Calculated data: longitudinal speed of sound and phonon-limited hole mobility at 300 K of 6 crystals of space group P-4m2. Method: r2SCAN. Program: VASP. The mobility also draws on other calculations: HSE06 bands from VASP, and GGA electron–phonon couplings from Quantum ESPRESSO.

```
crystal,longitudinal speed of sound (km/s),hole mobility at 300 K (cm²/(V s))
Mg2TeSe,4.2,43
Cd2TeSe,3.4,81
GaInP2,5.5,244
Si7Ge,8.2,760
SiGe3,5.8,1765
Si7Sn,7.5,2641
```

The highest phonon-limited hole mobility at 300 K is that of Si7Sn, at 2641 cm²/(V s). The lowest phonon-limited hole mobility at 300 K is that of Mg2TeSe, at 43 cm²/(V s). The longitudinal speed of sound follows the phonon-limited hole mobility at 300 K in most cases. A higher phonon-limited hole mobility at 300 K tends to mean a higher longitudinal speed of sound. Compare Cd2TeSe with Mg2TeSe. Cd2TeSe has the higher phonon-limited hole mobility at 300 K (81 cm²/(V s) against 43 cm²/(V s)), but its longitudinal speed of sound is lower (3.4 km/s against 4.2 km/s).